**Values of mean nearest-neighbour distance, formation energy and density obtained for crystals that contain vanadium**

For 7 crystals that contain vanadium, the mean nearest-neighbour distance, formation energy and density were calculated with r2SCAN using VASP, and the results are given in the following table. The column of mean atomic mass followed from the formula alone and was not part of the calculated results.

```
crystal	structure	mean nearest-neighbour distance (Å)	formation energy (eV/atom)	density (g/cm³)	mean atomic mass (u)
NaV2O5	Cmcm	1.798	-2.55	3.0	25.61
Ti5V3Si8	Cmmm	2.537	-0.43	4.6	38.55
Ti2VWSi4	Pmmm	2.515	-0.31	6.5	55.36
TiVW2O8	Cm	1.924	-2.46	7.3	49.54
V3WSi2Ge2	Pm	2.523	-0.12	7.9	67.26
TaVO4	P-4m2	1.989	-2.83	8.2	49.31
TiTaVWC2	Pm	2.098	-0.58	10.8	81.27
```

The table showed a tendency for the mean nearest-neighbour distance to be larger in crystals where the formation energy was higher. One exception was NaV2O5, whose formation energy of -2.55 eV/atom was higher than the -2.83 eV/atom of TaVO4, while its mean nearest-neighbour distance, 1.798 Å, was smaller than that of TaVO4, 1.989 Å. A mean formation energy of -2.61 eV/atom was found for the 3 crystals that contain oxygen, against -0.36 eV/atom for the rest.